Below you'll find minimum direct gaps of 6 crystals that contain aluminium, as calculated with rSCAN in VASP 6.6.1. All calculations start from structures already relaxed with PBEsol. The column for mean atomic mass doesn't depend on the calculations at all, only on the formula.

```json
[
  {"crystal": "Al4C3", "structure": "R-3m", "mean atomic mass (u)": 20.57, "minimum direct gap (eV)": 2.36},
  {"crystal": "YSc2Al3N6", "structure": "C2", "mean atomic mass (u)": 28.65, "minimum direct gap (eV)": 2.16},
  {"crystal": "Sc2AlInN4", "structure": "P4/mmm", "mean atomic mass (u)": 35.97, "minimum direct gap (eV)": 1.25},
  {"crystal": "AlGaSbP", "structure": "R3m", "mean atomic mass (u)": 62.36, "minimum direct gap (eV)": 0.81},
  {"crystal": "AlGa7Sb8", "structure": "P-4m2", "mean atomic mass (u)": 93.07, "minimum direct gap (eV)": 0.59},
  {"crystal": "AlIn2SbAs2", "structure": "Imm2", "mean atomic mass (u)": 88.04, "minimum direct gap (eV)": 0.41}
]
```

- Al4C3 has the largest minimum direct gap here (2.36 eV), and AlIn2SbAs2 the smallest (0.41 eV).
- There is a tendency for minimum direct gap and mean atomic mass to move in opposite directions: where the minimum direct gap is larger, the mean atomic mass is usually lower.
- AlGa7Sb8 goes against this: its minimum direct gap is larger than that of AlIn2SbAs2 (0.59 eV against 0.41 eV), yet its mean atomic mass is higher, 93.07 u against 88.04 u.
- Splitting the table, the 3 crystals that contain antimony average 0.60 eV in minimum direct gap, and the others 1.92 eV.